Below are the elastic constant C44 and Young's modulus of 15 crystals of three elements. The calculations used PBEsol as implemented in SIESTA.

| crystal | structure | C44 (GPa) | Young's modulus (GPa) |
|---|---|---|---|
| Ge2SiN4 | spinel | 253 | 461.52 |
| ScInN2 | R-3m | 87 | 278.34 |
| Si2Ge3Sn3 | P3m1 | 30 | 88.64 |
| Mg2TeSe | R-3m | 38 | 88.34 |
| Lu2MgGa | Heusler | 65 | 88.32 |
| ZnPbS2 | R-3m | 44 | 85.39 |
| Pb2SeS | P4/mmm | 17 | 77.98 |
| Ga2GeSe | I-42d | 38 | 76.09 |
| SiGe2Pb | P-4m2 | 37 | 75.13 |
| Li2LaPb | Heusler | 29 | 72.03 |
| MgCdS2 | I-42d | 25 | 46.61 |
| Ba2PBr | R-3m | 21 | 44.03 |
| GaInTe2 | I4/mcm | 19 | 43.04 |
| CaWS4 | I4_1/a | 13 | 37.92 |
| HfTiS4 | I-4 | 11 | 20.42 |

There is a tendency for the elastic constant C44 to be higher when the Young's modulus is higher. The tendency does not hold for Si2Ge3Sn3 and ZnPbS2. Although Si2Ge3Sn3 has a higher Young's modulus (88.64 GPa against 85.39 GPa), its elastic constant C44 of 30 GPa is lower than the 44 GPa of ZnPbS2. For the 3 entries that contain silicon, the mean elastic constant C44 comes to 107 GPa. The other entries average 34 GPa.